**Calculated density of states near the Fermi level and defect formation energy of point defects in crystals that contain zirconium**

The density of states near the Fermi level and defect formation energy of 12 point defects in crystals that contain zirconium were calculated with PBE in VASP 6.6.1 and are listed below.

```
crystal    crystal structure                                                                   defect  DOS within 0.4 eV of the Fermi level (states/eV per atom)  defect formation energy (eV)
Zr4CoAu                 I422                                      Co-on-Au antisite, cell of 24 atoms                                                        1.3                           0.2
Zr4Hf3Sn                Pmm2                               Hf vacancy (site 3 of 3), cell of 31 atoms                                                        1.1                           2.5
LiZrNbCu                Pmm2  Nb-on-Li antisite (next to 2 Cu, 2 Li, 6 Nb and 1 Zr), cell of 32 atoms                                                        0.9                           0.3
Zr10Al6O               P-31m                        Al-on-Zr antisite (site 3 of 3), cell of 34 atoms                                                        0.8                          −0.2
ZrW2             cubic Laves                                       Zr-on-W antisite, cell of 24 atoms                                                        0.6                           1.5
ZrWS2                   Pmm2                                       Zr-on-W antisite, cell of 32 atoms                                                        0.5                          −3.4
ZrTiN2                  R-3m                                      Ti-on-Zr antisite, cell of 28 atoms                                                        0.4                           0.1
ZrSi2                   Fddd                                             Zr vacancy, cell of 35 atoms                                                        0.4                           2.8
Zr2HfN3               I4/mmm                                      Hf-on-Zr antisite, cell of 30 atoms                                                        0.3                           0.0
ZrSnTe                P4/nmm                                      Sn-on-Zr antisite, cell of 24 atoms                                                        0.3                           2.4
ZrHf5N6                P-3m1                               Hf vacancy (site 2 of 3), cell of 35 atoms                                                        0.3                           1.8
Zr2Hf2C3N                R3m                                        C-on-N antisite, cell of 32 atoms                                                        0.2                           1.7
```

The highest defect formation energy belongs to the Zr vacancy in ZrSi2, at 2.8 eV. The lowest belongs to the Zr-on-W antisite in ZrWS2, at −3.4 eV. The defect formation energy does not follow the density of states near the Fermi level in any clear way.